Band gap on the k-point mesh and formation energy were calculated for 14 crystals of space group Pc with PBE+U in VASP and are collected below. A gap below 0.1 eV counts as zero.

| crystal | gap on the k-point mesh (eV) | formation energy (eV/atom) |
|---|---|---|
| MnCu2SiO4 | 0.76 | -1.85 |
| CoAu2SiO4 | 1.77 | -1.47 |
| FeNiAs2O8 | 1.69 | -1.47 |
| Na2NiSiO4 | 3.17 | -2.30 |
| Fe4OF7 | 2.14 | -2.45 |
| RbK5Mn2O7 | 0.74 | -1.75 |
| CaFeReO6 | 1.25 | -2.26 |
| MnAgSi3O8 | 0.69 | -2.60 |
| RbK5Cr2O7 | 2.24 | -1.92 |
| K5V2TlO7 | 1.26 | -2.03 |
| LaNbMn2O6 | 2.03 | -2.86 |
| K2CoSiO4 | 2.78 | -2.35 |
| Mn2OF5 | 0.00 | -2.44 |
| MnCu2GeO4 | 0.62 | -1.46 |

Range of formation energy: from -2.86 eV/atom for LaNbMn2O6 to -1.46 eV/atom for MnCu2GeO4. Band gap on the k-point mesh and formation energy show no consistent trend here.